## Results for crystals that contain gallium: minimum direct gaps

In this round I calculated minimum direct gaps for 14 crystals that contain gallium using the unnamed plane-wave code with HISS, and I list the values here. The crystal structures used here had already been relaxed with r2SCAN before I ran these calculations. The mean atomic mass in the table is not a calculated result. It follows directly from the formula of each crystal.

```
crystal	structure	mean atomic mass (u)	minimum direct gap (eV)
Mg2GaIn3O8	R-3m	42	4.620
Zn2GaIn3O8	R-3m	48	4.140
GaCuSiSe4	I-4	68	3.106
GaAgSe2	I-42d	84	1.829
GaAgSiSe4	I-4	75	3.338
GaCuO2	R-3m	41	4.646
Ga4BSb2As3	R3m	76	0.724
Al3GaInSb5	R3m	87	1.043
GaSb	R-3m	96	1.010
Al2GaInP4	P3m1	45	2.329
LiGaSiSe4	I-4	60	4.181
Ga2O3	R-3c	37	6.056
GaAuSiSe4	I-4	87	2.527
GaInO3	R32	47	4.563
```

I see a general tendency for a larger minimum direct gap to go with a lower mean atomic mass. The trend does not hold for GaAgSiSe4 and Al2GaInP4. Although the minimum direct gap of GaAgSiSe4 is larger (3.338 eV compared with 2.329 eV), its mean atomic mass of 75 u is higher than the 45 u of Al2GaInP4. GaAuSiSe4 and Ga4BSb2As3 break the tendency as well. In my results GaAuSiSe4 has the larger minimum direct gap, 2.527 eV against 0.724 eV for Ga4BSb2As3, while its mean atomic mass of 87 u is higher than the 76 u I obtained for Ga4BSb2As3. In the series GaCuSiSe4 3.106 eV, GaAgSiSe4 3.338 eV, GaAuSiSe4 2.527 eV, only one element changes, moving down a group, but the minimum direct gap does not change in one direction throughout. Ga2O3 comes out with the largest minimum direct gap in the table, 6.056 eV, while the smallest minimum direct gap, 0.724 eV, belongs to Ga4BSb2As3.